**Calculated volume per atom and density of crystals that contain boron**

Calculations with rSCAN, run in VASP, supplied the volume per atom and density of the 13 crystals that contain boron collected in the table below. One column stands apart: the mean atomic mass is read off the formula, not obtained from the calculations.

```
crystal,mean atomic mass (u),volume per atom (Å³),density (g/cm³)
TaSn2B (P3m1),107,20.9,8.5
TaGe2B (P3m1),84,17.2,8.2
TaSi2B (P3m1),62,13.7,7.5
In3BP4 (P-43m),60,21.5,4.6
In3BN4 (P-43m),51,12.5,6.8
B2SbP (P3m1),44,14.8,4.9
BAs (wurtzite),43,13.7,5.2
YNi2B2C (I4/mmm),40,10.7,6.2
Al3B2As3P2 (R3m),39,18.2,3.6
B2AsN (R3m),28,9.7,4.7
BP (wurtzite),21,11.6,3.0
AlB3N4 (P-43m),14,6.9,3.5
ScB12 (Fm-3m),13,7.8,2.9
```

Broadly speaking, a higher mean atomic mass goes hand in hand with a higher density in this table. Not every crystal follows suit. Although In3BP4 exceeds YNi2B2C in mean atomic mass, with 60 u against 40 u, its density of 4.6 g/cm³ is lower than that of YNi2B2C, which is 6.2 g/cm³.

The lower density of In3BP4 despite its heavier atoms follows from how much space they fill. Each atom takes up 21.5 Å³ on average, whereas in YNi2B2C it is 10.7 Å³, and this difference decides the comparison. Going down the group for one element while the rest stays fixed pushes the density upwards without interruption: TaSi2B 7.5 g/cm³, TaGe2B 8.2 g/cm³, TaSn2B 8.5 g/cm³.